Table of defect formation energy and gap between filled and empty levels for point defects in crystals that contain tellurium

The values in the following table are defect formation energy and gap between filled and empty levels for 11 point defects in crystals that contain tellurium, all computed with PBE in VASP 6.6.1.

| crystal | crystal structure | defect | defect formation energy (eV) | gap between filled and empty levels (eV) |
|---|---|---|---|---|
| Mg2Cd2TeSe3 | Pmm2 | Cd-on-Te antisite, cell of 32 atoms | 2.806 | 0.636 |
| ZnCd3Te4 | P3m1 | Zn vacancy, cell of 31 atoms | 2.254 | 0.000 |
| Mg8TeSe3S4 | P3m1 | Te interstitial, cell of 49 atoms | 1.791 | 1.611 |
| InBi2SbTe3Se3 | – | In-on-Te antisite (next to 2 Bi, 2 In and 2 Sb), sheet, cell of 20 atoms | 1.511 | 0.000 |
| GeSb2Te3Se | – | Te vacancy (next to 3 Ge and 3 Sb), sheet, cell of 27 atoms | 1.402 | 0.413 |
| ScSb3Te4Se2 | – | Se-on-Sb antisite (site 1 of 3), sheet, cell of 20 atoms | 0.898 | 0.000 |
| TeSe5 | P1 | Se interstitial, cell of 31 atoms | 0.757 | 0.787 |
| GeSb2Te2Se2 | – | Te-on-Se antisite (3-fold site), sheet, cell of 28 atoms | 0.106 | 0.341 |
| Mg2ZnCdTe4 | P3m1 | Zn-on-Cd antisite, cell of 32 atoms | 0.010 | 1.164 |
| GeSb2Te2S2 | – | S-on-Te antisite (next to 3 Sb), sheet, cell of 28 atoms | -0.182 | 0.082 |
| TeSe | C2 | O interstitial, cell of 37 atoms | -0.589 | 0.428 |

Of all entries, the Cd-on-Te antisite in Mg2Cd2TeSe3 shows the highest defect formation energy (2.806 eV) and the O interstitial in TeSe the lowest (-0.589 eV). Sorting by defect formation energy does not bring the gaps between filled and empty levels into any recognisable order. Among the 3 crystals that contain cadmium, the mean defect formation energy is 1.690 eV, compared with 0.712 eV for the remaining ones.